Listed here are 9 crystals that contain oxygen together with their bulk modulus and Poisson's ratio, which were obtained from rigid-ion Morse calculations in LAMMPS. Unlike the other columns, the mean atomic mass comes from the formula alone, not from the calculations.

```
crystal             mean atomic mass (u)  bulk modulus (GPa)  Poisson's ratio
ZrGeO4 (P4/nbm)                    37.98              261.76            0.339
Sc2SiGeO7 (Cm)                     27.51              161.70            0.310
Sr2SiGeO6 (Fm-3m)                  37.19              207.54            0.305
SrSc2ZrO6 (Pmc2_1)                 36.48              181.25            0.301
Zr2TiSnO8 (Pmma)                   39.75              243.10            0.295
BaSr5O6 (P-62m)                    55.95               68.94            0.282
Ba3MgO4 (Pm-3m)                    62.54               61.55            0.274
BaSiO3 (Amm2)                      42.68               91.90            0.270
TiSiO4 (P2_1)                      23.32                6.61           −0.365
```

Of all entries, TiSiO4 has the lowest bulk modulus at 6.61 GPa, whereas ZrGeO4 reaches 261.76 GPa, the highest bulk modulus listed. Crystals with a higher bulk modulus tend to have a higher Poisson's ratio as well.

One deviation concerns Zr2TiSnO8 and Sc2SiGeO7, where the bulk modulus is higher for Zr2TiSnO8 (243.10 GPa, compared with 161.70 GPa for Sc2SiGeO7) but the Poisson's ratio of Zr2TiSnO8 (0.295) is lower than that of Sc2SiGeO7 (0.310). A mean bulk modulus of 228.70 GPa is found for the 3 entries that contain zirconium, while the remaining entries give 99.71 GPa.